The table below lists the band gaps of 8 crystals that contain sulfur, calculated with PBEsol in SIESTA 5.4.2. Unlike the other columns, the mean atomic mass is derived from the formula alone and not from the calculations.

| crystal | band gap (eV) | mean atomic mass (u) |
|---|---|---|
| Zn4P2S (P4/mmm) | 0.00 | 51 |
| ZrSnS4 (P-4m2) | 0.00 | 56 |
| CrCS (Pmn2_1) | 0.00 | 32 |
| YPb3S4 (Pm-3m) | 0.00 | 105 |
| Zn3HgSe2S2 (Amm2) | 0.85 | 77 |
| GeS2 (P6_222) | 0.89 | 46 |
| Mg3HgSe2S2 (Amm2) | 1.46 | 62 |
| Zn6Cd2SeS7 (Cm) | 1.65 | 58 |

For the rest of the table the mean band gap is 0.18 eV, whereas for the 3 crystals that contain selenium it is 1.32 eV. Knowledge of the band gap of a crystal in this table gives little indication of its mean atomic mass. Band gaps calculated with PBEsol are usually smaller than measured ones.